**Crystals of space group P4/mmm that contain sulfur: lattice parameter a, formation energy and density**

Each row gives the calculated lattice parameter a, formation energy and density of one of 9 crystals of space group P4/mmm that contain sulfur (PBEsol, SIESTA).

```
crystal       a (Å)  formation energy (eV/atom)  density (g/cm³)
BaNa4S2I2      5.11                     −1.4450            2.997
MoS2O9         3.67                     −0.5767            3.592
Ti2GeSnS6      4.68                     −0.6812            3.891
BaTi2SnS6      4.75                     −1.3465            4.257
CaSnSO2        4.06                     −1.5757            4.408
CaRuSO2        3.84                     −1.4569            4.683
ZnSnS2         4.69                     −0.2447            5.625
BaSnSO2        4.27                     −1.7027            5.838
Sn2Pb2TeSe2S   4.33                     −0.4713            7.018
```

These data show no clear trend of formation energy with lattice parameter a. The 4 crystals that contain oxygen have a mean lattice parameter a of 3.96 Å, the others one of 4.71 Å.